Results for crystals that contain tantalum: elastic constant C13, shear modulus and volume per atom

Below are the elastic constant C13, shear modulus and volume per atom of 16 crystals that contain tantalum. None of these values is measured: each was calculated with PBEsol, using the unnamed code.

```
crystal         structure  C13 (GPa)  shear modulus (GPa)  volume per atom (Å³)
LiTaCu2Se4          P-42m       4.61                 12.5                  24.1
Hf6Ta              I4/mmm     106.61                 38.8                  21.0
Sr3TaAl3Si2O14       P321      74.21                 52.2                  12.7
Ta2NbGe3            P-3m1     141.88                 67.7                  17.6
TaAlCu2            P4/mmm     143.26                 71.4                  13.6
Ta2NbP3             P-3m1     163.61                 84.8                  15.8
TaNbC2                P-6     208.70                 86.0                  11.9
TaNb2Mo3           P4/mmm     150.30                 91.2                  16.3
Ta4WMo5            P4/mmm     164.45                105.3                  16.2
TaAl3Ru2             P4mm     141.06                109.6                  14.3
TiTaCN              P-6m2      98.92                119.4                  10.5
TaAlIr2            P4/mmm     192.34                143.6                  14.5
Ta2NbN3             P-62c     164.38                190.5                  11.2
TaMo2N3               R32     227.10                201.2                  10.2
TaW2N3                R32     245.15                204.8                  10.2
Hf2Ta3C5             R-3m     179.75                221.4                  11.4
```

The elastic constant C13 ranges from 4.61 GPa for LiTaCu2Se4 to 245.15 GPa for TaW2N3. The elastic constant C13 and the shear modulus broadly move together. A crystal with a higher elastic constant C13 will usually have a higher shear modulus, though not always.

Ta2NbP3 and TiTaCN go against this tendency. The elastic constant C13 is higher for Ta2NbP3 (163.61 GPa) than for TiTaCN (98.92 GPa), whereas the shear modulus of Ta2NbP3, 84.8 GPa, is lower than that of TiTaCN, 119.4 GPa. TaNbC2 likewise does not follow the trend when set against Ta2NbN3. Its elastic constant C13 is higher (208.70 GPa versus 164.38 GPa), whereas its shear modulus is lower (86.0 GPa versus 190.5 GPa). The elastic constant C13 hardly distinguishes Ta2NbP3 from Ta2NbN3, with 163.61 GPa against 164.38 GPa. The shear modulus, by contrast, is 84.8 GPa for Ta2NbP3 and 190.5 GPa for Ta2NbN3.